**Summary of defect formation energy and outward shift of the neighbours in rubidium vacancies in crystals that contain rubidium**

The table lists defect formation energy and outward shift of the neighbours for 16 rubidium vacancies in crystals that contain rubidium, calculated with PBE in VASP 6.6.1.

```
crystal    crystal structure                                                                defect  defect formation energy (eV)  mean outward shift of neighbours (Å)
Rb3AuO2                 R-3c                                          Rb vacancy, cell of 23 atoms                         1.333                                  0.29
RbF                 P6_3/mmc                                          Rb vacancy, cell of 31 atoms                         0.183                                  0.23
RbClO3                   R3m                                          Rb vacancy, cell of 34 atoms                         5.005                                  0.22
RbKSn2O3                R-3m                                          Rb vacancy, cell of 27 atoms                         2.444                                  0.16
CsRbICl                 P4mm                                          Rb vacancy, cell of 31 atoms                         4.134                                  0.13
RbI                rock salt                                          Rb vacancy, cell of 31 atoms                         0.973                                  0.11
CsRbTeBr6              F-43m                                          Rb vacancy, cell of 35 atoms                         4.312                                  0.10
Rb4TeS                  R-3m                            Rb vacancy (4-fold site), cell of 23 atoms                         2.523                                  0.09
RbNbO3                  P4mm                                          Rb vacancy, cell of 29 atoms                         3.607                                  0.08
RbLaS2                  R-3m  Rb vacancy, −2% biaxial strain in the (0001) plane, cell of 27 atoms                         3.356                                  0.06
RbFeTe2                 C2/c                                          Rb vacancy, cell of 31 atoms                         2.248                                  0.05
RbNiCl3             P6_3/mmc                                          Rb vacancy, cell of 29 atoms                         4.072                                  0.05
RbLuSe2                 R-3m                                          Rb vacancy, cell of 27 atoms                         2.521                                  0.01
CsRb                  P4/mmm                                          Rb vacancy, cell of 31 atoms                         0.205                                 -0.03
Rb                       P-1                            Rb vacancy (site 2 of 8), cell of 23 atoms                         0.214                                 -0.15
Rb6AsP                 P-6m2             Rb vacancy (next to 3 As, 1 P and 7 Rb), cell of 23 atoms                         0.505                                 -0.21
```

Sorting by the outward shift of the neighbours gives no clear trend in the defect formation energy.